The table below lists the density of states near the Fermi level and change in volume per atom of 10 bismuth-doped crystals, all calculated with r2SCAN+rVV10 in the unnamed plane-wave code.

```
crystal     crystal structure                      defect  DOS within 0.4 eV of the Fermi level (states/eV per atom)  change in volume (%)
V2H                      C2/m  Bi-doped, cell of 36 atoms                                                      0.561                  4.62
PdSe2                    Pa-3  Bi-doped, cell of 24 atoms                                                      0.519                  1.67
MnCo2Sn               Heusler  Bi-doped, cell of 32 atoms                                                      0.479                  0.95
Hf3WSe8                  Pmm2  Bi-doped, cell of 24 atoms                                                      0.451                  0.51
MnGe2Te4                 R-3m  Bi-doped, cell of 28 atoms                                                      0.390                  2.92
Hf2Te3Se                 P3m1  Bi-doped, cell of 24 atoms                                                      0.363                 -0.41
VO2                      Pnma  Bi-doped, cell of 24 atoms                                                      0.336                 12.00
NiSi2                fluorite  Bi-doped, cell of 48 atoms                                                      0.320                  5.67
InGe2SbTe5               P3m1  Bi-doped, cell of 36 atoms                                                      0.268                  0.16
TaSnSe4                 P-3m1  Bi-doped, cell of 24 atoms                                                      0.210                  4.64
```

The table shows no clear relationship between the change in volume per atom and the density of states near the Fermi level.